### Crystals of space group Pmm2: formation energy and maximum atomic spin moment

Calculated values of formation energy and maximum atomic spin moment are tabulated for 7 crystals of space group Pmm2. The method is LDA and the program VASP 6.6.1. The mean atomic mass needs no calculation beyond the formula itself.

```
crystal	formation energy (eV/atom)	mean atomic mass (u)	max. spin moment of an atom (μB)
Fe2Ni5PdPt4	-0.09	108	2.797
TiVPb2Se6	-0.52	99	0.994
CsTiTeSe	-0.74	97	0.837
Co3Pd	0.09	71	1.658
TiVPb2S6	-0.80	71	0.788
Hf2TiNbO8	-3.53	52	0.340
FeCoNi2B4	-0.42	34	0.636
```

The formation energy ranges from −3.53 eV/atom for Hf2TiNbO8 to 0.09 eV/atom for Co3Pd. On the whole, the formation energy is higher where the maximum atomic spin moment is larger. CsTiTeSe and FeCoNi2B4 go against this: CsTiTeSe has the larger maximum atomic spin moment (0.837 μB against 0.636 μB), yet its formation energy is lower (−0.74 eV/atom against −0.42 eV/atom). The mean formation energy is −1.40 eV/atom over the 4 crystals that contain titanium and −0.14 eV/atom over the remainder.